# Point defects in crystals that contain zinc: maximum shift of a host atom, gap between filled and empty levels and outward shift of the neighbours

The table below gives calculated maximum shift of a host atom, gap between filled and empty levels and outward shift of the neighbours for 9 point defects in crystals that contain zinc, obtained with r2SCAN as implemented in VASP.

| crystal | crystal structure | defect | max. shift of a host atom (Å) | gap between filled and empty levels (eV) | mean outward shift of neighbours (Å) |
|---|---|---|---|---|---|
| ZnS | P6_3mc | S vacancy (site 1 of 4), cell of 47 atoms | 0.5 | 2.42 | -0.27 |
| Mg5ZnCdSe7 | Imm2 | Mg vacancy (site 3 of 5), cell of 27 atoms | 0.4 | 0.00 | 0.07 |
| LiZnP | half-Heusler | P-on-Zn antisite, cell of 24 atoms | 0.1 | 0.00 | 0.06 |
| Mg5ZnS6 | C2/m | Mg vacancy (site 2 of 3), cell of 23 atoms | 0.1 | 0.00 | 0.06 |
| ZnCd3S4 | Cm | S-on-Cd antisite (site 2 of 3), cell of 32 atoms | 1.6 | 1.41 | 0.19 |
| MgZnCd4Se6 | Cm | Se vacancy (site 5 of 6), cell of 35 atoms | 0.7 | 1.87 | -0.33 |
| MgZn2O3 | R3 | Zn vacancy (site 2 of 2), cell of 23 atoms | 0.3 | 0.00 | 0.23 |
| NaZnAs | P4/nmm | Na vacancy, cell of 23 atoms | 0.1 | 0.00 | -0.05 |
| Ba2ZnWO6 | Fm-3m | O vacancy, cell of 39 atoms | 0.7 | 1.31 | -0.37 |

Sorting the table by gap between filled and empty levels shows that the maximum shift of a host atom is mostly larger where the gap between filled and empty levels is larger, though not in every case. The S vacancy in ZnS and the S-on-Cd antisite in ZnCd3S4 go against this tendency. The gap between filled and empty levels of the S vacancy in ZnS is larger (2.42 eV compared with 1.41 eV), but its maximum shift of a host atom, at 0.5 Å, is smaller than the 1.6 Å of the S-on-Cd antisite in ZnCd3S4. The 3 crystals that contain cadmium have a mean maximum shift of a host atom of 0.9 Å. For the remaining entries the mean is 0.3 Å.